The following table covers 15 crystals that contain hafnium. It shows their calculated effective electron mass, formation energy, volume per atom and band gap, obtained with PBEsol in VASP.

| crystal | electron mass (mₑ) | formation energy (eV/atom) | volume per atom (Å³) | band gap (eV) |
|---|---|---|---|---|
| Mg2HfSiAs4 (I-4) | 0.428 | -0.3220 | 25.4 | 0.901 |
| HfSi2GeO8 (Pm) | 0.580 | -2.6569 | 9.3 | 1.935 |
| BaSrHf2O6 (Fm-3m) | 0.455 | -3.4786 | 14.1 | 3.590 |
| Zr2HfTiO8 (Cm) | 0.922 | -3.4434 | 13.4 | 2.889 |
| HfSnPb2O6 (P4mm) | 0.350 | -2.0753 | 13.9 | 2.364 |
| BaSr2Hf3O9 (P4/mmm) | 0.458 | -3.4791 | 13.9 | 3.599 |
| HfGeO4 (C2/m) | 0.486 | -2.6280 | 12.7 | 3.447 |
| ZrHf2GeO8 (P-42m) | 1.433 | -3.1865 | 10.5 | 3.946 |
| Ba4HfSnPb2O12 (I4/mmm) | 0.205 | -2.3373 | 15.0 | 0.513 |
| Hf2NiPtSn2 (R3m) | 0.770 | -0.8382 | 19.6 | 0.589 |
| HfAl2PbO6 (R32) | 0.863 | -2.6644 | 10.4 | 2.349 |
| HfSnO4 (P4/mmm) | 0.223 | -2.5500 | 10.8 | 0.783 |
| MgZrHfO5 (Amm2) | 1.868 | -3.3769 | 13.2 | 4.488 |
| Na6Li2HfO6 (P1) | 0.429 | -1.9056 | 12.1 | 2.923 |
| MgSc2HfO6 (Imm2) | 0.789 | -3.3116 | 11.8 | 3.014 |

Of all the crystals here, MgZrHfO5 has the largest band gap, with 4.488 eV. The smallest band gap is found for Ba4HfSnPb2O12, with 0.513 eV. The band gap and the formation energy tend to move in opposite directions. A crystal with a larger band gap usually has a lower formation energy. Na6Li2HfO6 and HfSi2GeO8 go against this tendency. Na6Li2HfO6 has the larger band gap of the two (2.923 eV and 1.935 eV), but its formation energy of -1.9056 eV/atom is higher than that of HfSi2GeO8, which is -2.6569 eV/atom. Likewise, compare Mg2HfSiAs4 with Ba4HfSnPb2O12. The band gap is larger for Mg2HfSiAs4, at 0.901 eV rather than 0.513 eV. The formation energy does not follow this order. It is higher for Mg2HfSiAs4, -0.3220 eV/atom against -2.3373 eV/atom. It helps to look at a subset. Among the crystals, 4 contain tin. Their mean band gap is 1.062 eV, against 3.007 eV for the remaining ones.

PBEsol usually gives band gaps that are smaller than those found by measurement. Calculations of this kind do not show whether all of these crystals can be made. Some of them exist only on paper.